### The change in volume per atom and substitution energy of point defects in crystals that contain indium

The following table gives the calculated change in volume per atom and substitution energy of 9 point defects in crystals that contain indium. The calculations were carried out with SevenNet-l3i5+D3(BJ) in SevenNet.

\begin{tabular}{lrrrr}
\hline
crystal & crystal structure & defect & change in volume (\%) & substitution energy (eV) \\
\hline
Al2GaInN4 & Cm & Mg-doped, cell of 32 atoms & 1.736 & 2.25 \\
GaInSeS & Cm & Sb-doped, cell of 36 atoms & 1.228 & 1.56 \\
GaInO3 & R32 & N-doped, cell of 40 atoms & 0.619 & 4.42 \\
GaIn3S4 & P3m1 & Hg-doped, cell of 32 atoms & 0.547 & 1.23 \\
InSe & P6\_3/mmc & Cd-doped, cell of 32 atoms & 0.249 & 0.49 \\
ScGaIn2O6 & R3 & Sn-doped, cell of 40 atoms & 0.227 & 0.52 \\
GaInAs2 & P-4m2 & Zn-doped, cell of 32 atoms & -0.338 & 0.19 \\
ScInO3 & R3c & Ga-doped, cell of 40 atoms & -1.472 & -0.36 \\
Ga3InTeSe3 & P3m1 & P-doped, −0.75\% biaxial strain in the (0001) plane, cell of 32 atoms & -1.600 & 0.40 \\
\hline
\end{tabular}

In general, a higher substitution energy is accompanied by a larger change in volume per atom, although the relation is not strict. Comparison of N-doped GaInO3 with Mg-doped Al2GaInN4 shows a departure from this pattern. The substitution energy of N-doped GaInO3 is higher (4.42 eV compared with 2.25 eV), whereas its change in volume per atom is smaller (0.619 % compared with 1.736 %). The substitution energy ranges from -0.36 eV for Ga-doped ScInO3 to 4.42 eV for N-doped GaInO3. Energies are given for neutral defects. The pure elements serve as the reservoirs with which atoms are exchanged.